# Lattice parameter a, transverse speed of sound and Young's modulus of crystals of space group P2_13, a worked exercise

For this exercise we take 6 crystals of space group P2_13 and tabulate their lattice parameter a, transverse speed of sound and Young's modulus. Every value was calculated with PBEsol, using the unnamed code.

```
crystal  a (Å)  transverse speed of sound (km/s)  Young's modulus (GPa)
OsPb      5.31                              1.25                  78.57
AuSnSb    6.64                              1.54                  64.88
PtSbAs    6.22                              2.65                 191.42
RhSi      4.67                              3.34                 253.59
RuSi      4.69                              3.65                 285.91
CoSi      4.39                              4.32                 325.88
```

Crystals with a larger lattice parameter a tend, on the whole, to have a lower Young's modulus. This does not hold for every pair. Although the lattice parameter a of PtSbAs (6.22 Å) is larger than that of OsPb (5.31 Å), the Young's modulus of PtSbAs is higher: 191.42 GPa against 78.57 GPa. Splitting the table, the mean lattice parameter a is 4.58 Å for the 3 crystals that contain silicon and 6.06 Å for the remaining ones. No crystal in the table exceeds the lattice parameter a of AuSnSb, which is 6.64 Å, and none falls below that of CoSi, which is 4.39 Å.